### Calcium vacancies: maximum shift of a host atom, outward shift of the neighbours and maximum atomic spin moment

The table lists maximum shift of a host atom, outward shift of the neighbours and maximum atomic spin moment for 6 calcium vacancies, calculated with PBE in Quantum ESPRESSO 7.5.

| crystal | crystal structure | defect | max. shift of a host atom (Å) | mean outward shift of neighbours (Å) | max. spin moment of an atom (μB) |
|---|---|---|---|---|---|
| CaMnSi | P4/nmm | Ca vacancy, cell of 23 atoms | 0.15 | 0.0 | 2.11 |
| Ca2NF | R-3m | Ca vacancy, cell of 27 atoms | 0.30 | 0.2 | 0.45 |
| CaCuF4 | I4/mcm | Ca vacancy, cell of 23 atoms | 0.32 | 0.2 | 0.36 |
| CaZnF4 | I4_1/a | Ca vacancy, cell of 23 atoms | 0.56 | 0.3 | 0.22 |
| Ca2Ge | I4/mmm | Ca vacancy, +1.5% biaxial strain in the (001) plane, cell of 23 atoms | 0.20 | 0.1 | 0.19 |
| CaF2 | I4/mmm | Ca vacancy, +1% biaxial strain in the (001) plane, cell of 23 atoms | 0.19 | 0.2 | 0.18 |

A larger maximum shift of a host atom mostly goes with a larger outward shift of the neighbours in this table. The tendency does not hold for the Ca vacancy in Ca2Ge compared with the Ca vacancy in CaF2. With maximum shift of a host atom values of 0.20 Å and 0.19 Å, their outward shifts of the neighbours are 0.1 Å and 0.2 Å, so the outward shift of the neighbours of the Ca vacancy in Ca2Ge is smaller. The outward shift of the neighbours ranges from 0.0 Å for the Ca vacancy in CaMnSi to 0.3 Å for the Ca vacancy in CaZnF4.